## Minimum direct gap and electron affinity of films that contain sodium, calculated values

The following table reports calculated minimum direct gap and electron affinity for 10 films that contain sodium. The calculations were made with HSE06@PBE, and GPAW was used throughout. The crystal structures had previously been relaxed with LDA, and these calculations were made on the relaxed structures.

```
crystal         crystal structure                     film  minimum direct gap (eV)  electron affinity (eV)
KNa2AgH4(110)                   –  10 Å, Ag at the surface                     3.51                   2.628
Na2BrCl(11-20)               R-3m                   11.9 Å                     5.26                   1.677
NaYAsBr(11-20)                R3m                   16.5 Å                     2.37                   2.260
Na2S(110)            antifluorite                    6.8 Å                     3.25                   2.200
NaF(001)                rock salt                    6.8 Å                     7.80                   0.837
NaSnP(11-20)               P6_3mc                    5.8 Å                     1.60                   3.108
Na4Br2O(001)               I4/mmm                    7.3 Å                     3.77                   1.698
NaAg2SbS4(100)              I-42m                    9.1 Å                     2.27                   4.023
NaCNO(11-20)                  R3m                    5.2 Å                     5.71                   1.210
NaNbO3(11-20)                 R3c                   10.8 Å                     4.56                   3.170
```

Of the crystals in the table, NaF(001) has the largest minimum direct gap, at 7.80 eV, and NaSnP(11-20) the smallest, at 1.60 eV. As a rule, the minimum direct gap and the electron affinity move in opposite directions in this table, although individual crystals may depart from this. The tendency does not hold for NaNbO3(11-20) and NaYAsBr(11-20). With a minimum direct gap of 4.56 eV, NaNbO3(11-20) lies above NaYAsBr(11-20) at 2.37 eV, yet the electron affinity of NaNbO3(11-20) is larger, with 3.170 eV against 2.260 eV.